## Table of minimum direct gaps for crystals of space group R-3c

The table lists minimum direct gaps for 8 crystals of space group R-3c, calculated with HSEsol in VASP. Before the property calculations, each structure was relaxed with PBE. Mean atomic masses come from the chemical formulas, not from the calculations.

| crystal | minimum direct gap (eV) | mean atomic mass (u) |
|---|---|---|
| Ag3BSe3 | 0.83 | 82 |
| Ga2S3 | 1.35 | 47 |
| Rh2S3 | 1.40 | 60 |
| Ag3BO3 | 2.18 | 55 |
| AlH3 | 3.18 | 8 |
| CdCO3 | 5.29 | 34 |
| LaAlO3 | 5.53 | 43 |
| YAlO3 | 6.72 | 33 |

Crystals with a higher mean atomic mass tend to have a smaller minimum direct gap. The tendency fails for LaAlO3 compared with AlH3. Its mean atomic mass is higher (43 u against 8 u), but its minimum direct gap is larger (5.53 eV against 3.18 eV). The minimum direct gap is largest for YAlO3 (6.72 eV) and smallest for Ag3BSe3 (0.83 eV).